# Density of states near the Fermi level and Fermi velocity for a set of crystals of space group P4/mmm

Using r2SCAN in VASP, I worked out the density of states near the Fermi level and Fermi velocity for 14 crystals of space group P4/mmm, and these calculated values make up the table below. The geometries come from an earlier relaxation with PBEsol. The mean atomic mass was not calculated but simply worked out from each formula.

| crystal | mean atomic mass (u) | DOS within 0.2 eV of the Fermi level (states/eV per atom) | mean Fermi velocity (×10⁵ m/s) |
|---|---|---|---|
| Tl2BiSb | 184.88 | 0.47 | 6.7 |
| LuIn2Pt | 149.92 | 0.50 | 7.4 |
| MgHgTeSe | 107.87 | 0.23 | 7.7 |
| CdSnSe2 | 97.27 | 0.17 | 7.6 |
| Zr2NiAg | 87.25 | 1.04 | 4.1 |
| ZnHgS2 | 82.52 | 0.24 | 6.3 |
| Co2RhRu | 80.46 | 1.28 | 3.2 |
| WMoN2 | 76.95 | 0.65 | 5.7 |
| Co2NiRh | 69.87 | 0.86 | 3.7 |
| ZnGaNi2 | 63.12 | 0.51 | 5.4 |
| ZrNbCN | 52.54 | 0.35 | 8.2 |
| TiCrN2 | 31.97 | 0.29 | 6.2 |
| TiVCN | 31.21 | 0.52 | 5.0 |
| TiVC2 | 30.71 | 0.40 | 4.7 |

The density of states near the Fermi level ranges from 0.17 states/eV per atom for CdSnSe2 up to 1.28 states/eV per atom for Co2RhRu. There is a general tendency for the density of states near the Fermi level to be lower where the Fermi velocity is higher.

LuIn2Pt goes against this. Its Fermi velocity is higher than that of TiCrN2 (7.4 ×10⁵ m/s against 6.2 ×10⁵ m/s), yet its density of states near the Fermi level is higher (0.50 states/eV per atom against 0.29 states/eV per atom). Averaged over the 3 crystals that contain nickel, the density of states near the Fermi level is 0.80 states/eV per atom, compared with 0.46 states/eV per atom for the rest.